Calculated band gap and ionisation energy of films that contain oxygen

Below are 11 films that contain oxygen with their band gap and ionisation energy. The values come from calculations with revTPSS, run in VASP 6.6.1. All structures had been relaxed with PBE first. That is a different method from the one used here.

```
crystal          crystal structure                    film  band gap (eV)  ionisation energy (eV)
Rh2O3(0001)                   R-3c                   9.4 Å          0.589                    4.94
MgO(001)                     Pm-3n                   9.4 Å          0.863                    4.29
Ta2O5(010)                    Pmmn                  19.7 Å          1.116                    5.62
CdMoSnO6(11-20)               P312                  10.7 Å          2.036                    7.43
Ga2O3(0001)                   R-3c                   9.1 Å          2.731                    6.88
HfO2(100)                 P4_2/nmc                   9.0 Å          3.275                    5.00
BaSrZrHfO6(100)                I-4                   8.8 Å          3.762                    5.74
MgCO3(110)                    Pnma                   9.4 Å          4.130                    6.60
YAlO3(11-20)                     –  11 Å, O at the surface          4.169                    6.46
TiGe2O6(001)                    C2                  11.7 Å          4.275                    8.28
YTaO4(010)                    C2/c                   5.5 Å          4.275                    7.08
```

The ionisation energy ranges from 4.29 eV for MgO(001) to 8.28 eV for TiGe2O6(001). The ionisation energy and the band gap tend to rise together. A higher ionisation energy mostly goes with a larger band gap. One exception is CdMoSnO6(11-20). It has a higher ionisation energy than YAlO3(11-20) (7.43 eV against 6.46 eV), but a smaller band gap (2.036 eV against 4.169 eV). A further exception is Ga2O3(0001) compared with BaSrZrHfO6(100). The ionisation energy of Ga2O3(0001) is higher, 6.88 eV compared with 5.74 eV. Yet its band gap, 2.731 eV, is smaller than the 3.762 eV of BaSrZrHfO6(100). Compare Rh2O3(0001) (ionisation energy 4.94 eV) with HfO2(100) (ionisation energy 5.00 eV). The ionisation energy is nearly the same. The band gap is not: 0.589 eV against 3.275 eV.